## Calculated density of states near the Fermi level and surface energy of films with (10-10) faces

For 15 films with (10-10) faces, the density of states near the Fermi level and surface energy were calculated with r2SCAN using VASP and are given below.

```
crystal	crystal structure	film	DOS within 0.2 eV of the Fermi level (states/eV per atom)	surface energy (J/m²)
PdTe(10-10)	NiAs type	3.6 Å	0.594	0.4
NiS(10-10)	NiAs type	11.8 Å	0.650	0.6
CuSn(10-10)	NiAs type	3.6 Å	0.478	0.7
RhPb(10-10)	P6/mmm	13.1 Å	0.583	1.0
Cu2Ag(10-10)	P-3m1	11.7 Å	0.279	1.1
YMgTl(10-10)	P-62m	19.4 Å	0.441	1.3
ScAgGe(10-10)	P-62m	19.7 Å	0.317	1.4
Pd6Si2Ge(10-10)	P-62m	17.0 Å	0.209	1.5
Ti3Sn(10-10)	P6_3/mmc	15.2 Å	1.214	1.7
HfNi2Sb(10-10)	P6_3/mmc	7.2 Å	0.531	2.1
YOs2(10-10)	P6_3/mmc	13.6 Å	1.096	2.2
RhB(10-10)	NiAs type	5.8 Å	0.198	2.5
Ta6Nb(10-10)	R-3	10.6 Å	1.188	2.6
Ta2AlC(10-10)	P6_3/mmc	13.3 Å	0.434	3.1
ZrTa2C3(10-10)	P-3m1	11.0 Å	0.256	3.7
```

Among these crystals, the density of states near the Fermi level is highest for Ti3Sn(10-10), at 1.214 states/eV per atom, and lowest for RhB(10-10), at 0.198 states/eV per atom. Within this set, knowing the surface energy of a crystal says little about its density of states near the Fermi level.